## Density and volume per atom of crystals that contain magnesium

Calculated density and volume per atom for 9 crystals that contain magnesium. Method SevenNet-0+D3(BJ), program SevenNet. Mean atomic mass is not a calculated result. It follows from the formula.

| crystal | mean atomic mass (u) | density (g/cm³) | volume per atom (Å³) |
|---|---|---|---|
| Mg4CdSe5 (I-4m2) | 60 | 3.8 | 26.48 |
| MgZnRh4O8 (F-43m) | 45 | 6.6 | 11.34 |
| MgZn4CdO6 (C2) | 41 | 5.3 | 12.79 |
| Mg2Zn3CdO6 (Cm) | 38 | 4.9 | 12.76 |
| MgNb2O6 (P2_1/c) | 34 | 4.9 | 11.58 |
| MgNb2O6 (P2/c) | 34 | 4.8 | 11.71 |
| Mg5CdO6 (C2/m) | 27 | 4.6 | 10.02 |
| MgZrAl2O6 (R32) | 27 | 4.7 | 9.48 |
| Mg4ZnO5 (Immm) | 24 | 4.3 | 9.43 |

Mg4CdSe5 has the largest volume per atom in the table, 26.48 Å³. Mg4ZnO5 has the smallest, 9.43 Å³. Where the volume per atom is larger, the mean atomic mass is mostly higher too. Mg2Zn3CdO6 vs MgZnRh4O8: the volume per atom of Mg2Zn3CdO6 is larger (12.76 Å³ vs 11.34 Å³), its mean atomic mass lower (38 u vs 45 u). Contrary to the trend. Crystals that contain cadmium: 4, mean volume per atom 15.51 Å³. All others: mean 10.71 Å³.